## Calculated mean nearest-neighbour distance, shear modulus and maximum zone-centre phonon frequency without LO shift of crystals of space group P-4m2 that contain sulfur

The table lists the mean nearest-neighbour distance, shear modulus and maximum zone-centre phonon frequency without LO shift of 11 crystals of space group P-4m2 that contain sulfur, calculated with Stillinger-Weber in LAMMPS 22 Jul 2025.

```
crystal    mean nearest-neighbour distance (Å)  shear modulus (GPa)  max. phonon at Γ, no LO shift (cm⁻¹)
Hg4Se3S                                 2.6001                 20.0                                 336.3
Cd4TeS3                                 2.5706                 32.8                                 376.8
Cd6Te5S                                 2.7457                 21.9                                 352.1
Hg2SeS                                  2.5663                 21.3                                 338.3
Cd6SeS5                                 2.5371                 39.6                                 380.8
Hg2TeS                                  2.6158                 16.5                                 332.4
ZnCd2HgS4                               2.4639                 32.1                                 438.8
Hg6SeS5                                 2.5462                 23.1                                 347.1
Cd2TeS                                  2.6204                 26.4                                 362.4
ZnHgTeS                                 2.5152                 22.6                                 413.2
Hg6Te5S                                 2.7379                 15.4                                 320.3
```

The values of maximum zone-centre phonon frequency without LO shift span from 438.8 cm⁻¹ for ZnCd2HgS4 down to 320.3 cm⁻¹ for Hg6Te5S. As a tendency, the maximum zone-centre phonon frequency without LO shift increases with the shear modulus. The tendency does not hold for Cd4TeS3 and ZnHgTeS. Although Cd4TeS3 has a higher shear modulus, 32.8 GPa against 22.6 GPa, its maximum zone-centre phonon frequency without LO shift of 376.8 cm⁻¹ is lower than the 413.2 cm⁻¹ of ZnHgTeS. For the 5 crystals that contain cadmium, the mean maximum zone-centre phonon frequency without LO shift is 382.2 cm⁻¹, against 347.9 cm⁻¹ for the rest.